This table gives the density of states near the Fermi level, Fermi velocity, net spin moment per atom and lattice parameter a of 13 crystals with the Heusler structure. The values are results of calculations with PBE in Quantum ESPRESSO.

| crystal | DOS within 0.2 eV of the Fermi level (states/eV per atom) | mean Fermi velocity (×10⁵ m/s) | net moment per atom (μB) | a (Å) |
|---|---|---|---|---|
| FeNi2Si | 0.730 | 3.7 | 0.806 | 5.659 |
| Mn2FeIr | 0.949 | 3.0 | 1.766 | 5.871 |
| Zr2MnAl | 0.476 | 2.6 | 0.024 | 6.584 |
| AlCoAg2 | 1.175 | 2.6 | 0.368 | 6.235 |
| Co2PtGe | 1.141 | 2.5 | 0.684 | 5.928 |
| MnNi2Ge | 0.661 | 4.1 | 0.992 | 5.806 |
| VMn2Si | 0.568 | 2.6 | 0.245 | 5.667 |
| MnRh2Sn | 0.475 | 4.3 | 1.194 | 6.292 |
| Zn2FeSi | 0.812 | 3.8 | 0.523 | 6.067 |
| VFe2Si | 0.894 | 1.6 | 0.207 | 5.619 |
| MnCd2Rh | 0.651 | 4.6 | 0.922 | 6.495 |
| NiRh2Sn | 1.286 | 1.8 | 0.255 | 6.194 |
| FePt2Ir | 1.225 | 2.9 | 0.801 | 6.201 |

On the whole, the Fermi velocity is higher where the net spin moment per atom is larger. This is a tendency, not a law. Not every pair follows this. Mn2FeIr has a net spin moment per atom of 1.766 μB, and MnCd2Rh one of 0.922 μB. The Fermi velocity of Mn2FeIr is lower, however, at 3.0 ×10⁵ m/s compared with 4.6 ×10⁵ m/s. The net spin moment per atom spans a range from 0.024 μB for Zr2MnAl to 1.766 μB for Mn2FeIr.